Crystals of four elements: elastic constant C12 and formation energy

The following values are calculated, not measured: elastic constant C12 and formation energy for 15 crystals of four elements, obtained with SevenNet-0 in SevenNet.

| crystal | C12 (GPa) | formation energy (eV/atom) |
|---|---|---|
| SnPb4Se3S2 (R-3m) | 28.0 | −0.5340 |
| Y3ZnTlP4 (P-43m) | 33.7 | −0.7571 |
| Zn2InAgSe4 (I-42m) | 42.1 | −0.5610 |
| LaLuPCl (R3m) | 43.2 | −1.6882 |
| Ba2LiGaO4 (P4/mmm) | 54.5 | −2.1417 |
| Sr2ScBiO6 (P4/mmm) | 54.8 | −2.3800 |
| Ca6SeSO4 (P-3m1) | 55.0 | −2.5306 |
| YNbInC (P6_3mc) | 70.2 | −0.4592 |
| AlGaIn2Se6 (R3) | 73.1 | −0.5024 |
| ScAl4GaN6 (P3m1) | 134.8 | −1.2957 |
| Co2Ni2RuSi10 (R-3m) | 149.6 | −0.4289 |
| Sc2AlGa2N5 (R3m) | 159.9 | −1.0299 |
| FeCo2MoP2 (P-62m) | 181.4 | −0.6252 |
| CoNi2Pt2Si4 (P3m1) | 184.1 | −0.4146 |
| HfTi2Nb2N5 (R3m) | 197.7 | −1.4539 |

Of the crystals listed, CoNi2Pt2Si4 has the highest formation energy, at −0.4146 eV/atom, while Ca6SeSO4 has the lowest, at −2.5306 eV/atom. The formation energy and the elastic constant C12 vary largely independently of each other in these data. Averaged over the 3 crystals that contain oxygen, the formation energy is −2.3508 eV/atom. For the rest of the table the mean is −0.8125 eV/atom.